For 7 copper-doped crystals that contain silicon we calculated the substitution energy and distance to the site's neighbours with PBE in the unnamed code, and the table collects the results.

| crystal | crystal structure | defect | substitution energy (eV) | mean distance to neighbours (Å) |
|---|---|---|---|---|
| Co2Ni2Si7Ge | Fmm2 | Cu-doped, cell of 24 atoms | 1.0 | 2.4494 |
| CoSi2 | fluorite | Cu-doped, cell of 24 atoms | 1.4 | 2.4034 |
| CoNi3Si8 | Cmmm | Cu-doped, cell of 24 atoms | 1.9 | 2.4090 |
| RuSi | P2_13 | Cu-doped, cell of 64 atoms | 1.1 | 2.6908 |
| MgHfSi2O7 | C2 | Cu-doped, cell of 44 atoms | 5.2 | 2.2957 |
| Ti3NbSi2Ge2 | Pm | Cu-doped, cell of 32 atoms | 0.8 | 2.7958 |
| CoPtSi2 | Pmc2_1 | Cu-doped, cell of 32 atoms | 1.3 | 2.5662 |

In general, a larger distance to the site's neighbours comes with a lower substitution energy in this table, with some exceptions. Not every pair fits. For Cu-doped CoNi3Si8 the distance to the site's neighbours is 2.4090 Å and for Cu-doped CoSi2 it is 2.4034 Å, so Cu-doped CoNi3Si8 is ahead there. Its substitution energy, however, is higher: 1.9 eV for Cu-doped CoNi3Si8, 1.4 eV for Cu-doped CoSi2. The distance to the site's neighbours spans from 2.2957 Å for Cu-doped MgHfSi2O7 up to 2.7958 Å for Cu-doped Ti3NbSi2Ge2. The energies refer to neutral defects, where atoms are exchanged with the pure elements.